For 8 crystals that contain copper, the elastic constant C11, transverse speed of sound, minimum direct gap and Young's modulus were computed with PBEsol in GPAW. The table shows them.

\begin{tabular}{lrrrr}
\hline
crystal & C11 (GPa) & transverse speed of sound (km/s) & minimum direct gap (eV) & Young's modulus (GPa) \\
\hline
CuAuI2 (R3m) & 55.0 & 1.1 & 0.26 & 26.3 \\
Cu3AgO2 (R-3m) & 109.4 & 1.3 & 0.78 & 32.4 \\
NaLiCu2Se2 (P4mm) & 103.9 & 1.9 & 0.30 & 48.3 \\
Cu2CN2 (I4/mmm) & 142.5 & 2.3 & 1.25 & 69.0 \\
GaCuSe2 (I-42d) & 96.8 & 2.3 & 0.15 & 78.9 \\
GaCu2BSe4 (I-4) & 117.8 & 2.6 & 0.89 & 98.8 \\
CuAsS2 (P3m1) & 149.4 & 2.9 & 0.82 & 101.3 \\
AlCuO2 (R-3m) & 307.9 & 3.9 & 2.55 & 210.2 \\
\hline
\end{tabular}

In most cases, the crystal with the higher Young's modulus also has the higher transverse speed of sound.